### Table of mean nearest-neighbour distance and surface energy for films that contain magnesium

Using MACE 0.3.16 with MACE-MPA-0+D3(BJ), I obtained mean nearest-neighbour distance and surface energy for 10 films that contain magnesium. These are listed in the table.

| crystal | crystal structure | film | mean nearest-neighbour distance (Å) | surface energy (J/m²) |
|---|---|---|---|---|
| MgZn3O4(010) | Amm2 | 11.9 Å | 1.9334 | 2.61 |
| Mg2ZnCdO4(11-20) | P3m1 | 6.7 Å | 1.9623 | 1.27 |
| Sr2MgB2O6(100) | C2/m | 8.0 Å | 1.6637 | 1.26 |
| MgZnCdO3(11-20) | P3m1 | 10.1 Å | 1.9834 | 1.14 |
| Mg2Pt3O8(0001) | R-3m | 4.8 Å | 1.9536 | 1.08 |
| MgS2(11-20) | R-3m | 5.9 Å | 2.2259 | 0.91 |
| YbMg2Sb2(0001) | P-3m1 | 7.4 Å | 2.8180 | 0.80 |
| Mg2ZnCd2S5(100) | Imm2 | 8.0 Å | 2.3998 | 0.63 |
| Mg3Bi2(11-20) | P-3m1 | 9.3 Å | 2.9252 | 0.61 |
| MgSiSb2(010) | Pna2_1 | 4.5 Å | 2.6175 | 0.60 |

Crystals with a higher surface energy mostly have a smaller mean nearest-neighbour distance. An exception is MgZn3O4(010): its surface energy (2.61 J/m²) is higher than that of Sr2MgB2O6(100) (1.26 J/m²), yet its mean nearest-neighbour distance (1.9334 Å) is larger than that of Sr2MgB2O6(100) (1.6637 Å). The mean surface energy is 1.47 J/m² for the 5 crystals that contain oxygen and 0.71 J/m² for those that do not.